## Films that contain aluminium: electron affinity, minimum direct gap and ionisation energy

The following 10 films that contain aluminium were calculated with PBEsol+D3, using GPAW. For each crystal the table shows the electron affinity, minimum direct gap and ionisation energy. The crystal structures had been relaxed with r2SCAN before these calculations.

```json
[
  {"crystal": "Al2GaAs3(11-20)", "crystal structure": "P3m1", "film": "4.0 Å", "electron affinity (eV)": 3.576, "minimum direct gap (eV)": 2.0, "ionisation energy (eV)": 5.45},
  {"crystal": "InAlSb2(11-20)", "crystal structure": "R3m", "film": "11.2 Å", "electron affinity (eV)": 3.989, "minimum direct gap (eV)": 0.8, "ionisation energy (eV)": 4.63},
  {"crystal": "AlGa4As4P(100)", "crystal structure": "Imm2", "film": "6.0 Å", "electron affinity (eV)": 4.830, "minimum direct gap (eV)": 0.6, "ionisation energy (eV)": 5.17},
  {"crystal": "Al2InBP4(11-20)", "crystal structure": "P3m1", "film": "3.8 Å", "electron affinity (eV)": 3.898, "minimum direct gap (eV)": 1.3, "ionisation energy (eV)": 5.16},
  {"crystal": "AlN(10-10)", "crystal structure": "wurtzite", "film": "16.2 Å", "electron affinity (eV)": 2.876, "minimum direct gap (eV)": 2.9, "ionisation energy (eV)": 5.69},
  {"crystal": "AlGa4Sb5(100)", "crystal structure": "Imm2", "film": "8.7 Å", "electron affinity (eV)": 3.994, "minimum direct gap (eV)": 0.7, "ionisation energy (eV)": 4.65},
  {"crystal": "MgAl2C2(10-11)", "crystal structure": "P-3m1", "film": "5.2 Å", "electron affinity (eV)": 2.336, "minimum direct gap (eV)": 1.6, "ionisation energy (eV)": 3.65},
  {"crystal": "AlP(110)", "crystal structure": "zinc blende", "film": "9.7 Å", "electron affinity (eV)": 4.598, "minimum direct gap (eV)": 1.3, "ionisation energy (eV)": 5.60},
  {"crystal": "GaAlN2(010)", "crystal structure": "Cm", "film": "7.9 Å", "electron affinity (eV)": 3.518, "minimum direct gap (eV)": 2.2, "ionisation energy (eV)": 5.74},
  {"crystal": "Al2GaN3(11-20)", "crystal structure": "P-3m1", "film": "5.8 Å", "electron affinity (eV)": 4.418, "minimum direct gap (eV)": 0.3, "ionisation energy (eV)": 4.69}
]
```

Crystals with a larger minimum direct gap mostly have a smaller electron affinity, though this is a tendency and not a strict rule. AlP(110) and AlGa4Sb5(100) go against this trend. AlP(110) has the larger minimum direct gap of the two (1.3 eV against 0.7 eV), yet its electron affinity (4.598 eV) is larger than that of AlGa4Sb5(100) (3.994 eV). Of all the crystals listed, AlN(10-10) has the largest minimum direct gap, at 2.9 eV. The smallest value belongs to Al2GaN3(11-20), at 0.3 eV.